Summary of calculated defect formation energy, maximum shift of a host atom and outward shift of the neighbours in arsenic vacancies

For 9 arsenic vacancies, the table gives the defect formation energy, maximum shift of a host atom and outward shift of the neighbours. These are calculated values, obtained with PET-OMAD-S in UPET 0.3.1.

```
crystal     crystal structure                                                                 defect  defect formation energy (eV)  max. shift of a host atom (Å)  mean outward shift of neighbours (Å)
Ag3As                P6_3/mmc                                           As vacancy, cell of 23 atoms                          0.97                            0.1                                -0.033
Cu3AgAs4S4                 Pm                             As vacancy (site 2 of 4), cell of 23 atoms                          1.28                            0.6                                -0.127
ScAl2As3                P-6m2                            As vacancy (next to 6 Al), cell of 23 atoms                          1.68                            0.2                                 0.219
GaAs                     Pa-3                                           As vacancy, cell of 31 atoms                          2.05                            1.0                                -0.308
CaAlAs                   P3m1                                           As vacancy, cell of 26 atoms                          2.26                            1.3                                -0.553
NbSiAs                 P4/nmm                                           As vacancy, cell of 23 atoms                          2.30                            0.0                                 0.000
GaInAs2                 P-4m2  As vacancy, +1.5% biaxial strain in the (001) plane, cell of 31 atoms                          2.39                            0.6                                -0.038
TiAs                 P6_3/mmc                             As vacancy (site 2 of 2), cell of 31 atoms                          3.46                            0.1                                 0.084
TaNbAsP                  Imm2                                           As vacancy, cell of 35 atoms                          3.78                            0.0                                -0.024
```

On the whole, a larger maximum shift of a host atom goes with a smaller outward shift of the neighbours, but not in every case. Compare the As vacancy in ScAl2As3 and the As vacancy in TaNbAsP. The maximum shift of a host atom is larger for the As vacancy in ScAl2As3 (0.2 Å against 0.0 Å), but the outward shift of the neighbours of the As vacancy in ScAl2As3 is larger (0.219 Å against -0.024 Å), contrary to the trend. Of all the crystals listed, the As vacancy in ScAl2As3 has the largest outward shift of the neighbours (0.219 Å) and the As vacancy in CaAlAs the smallest (-0.553 Å).

Defects are taken as neutral, and atoms removed or added are exchanged with the pure elements.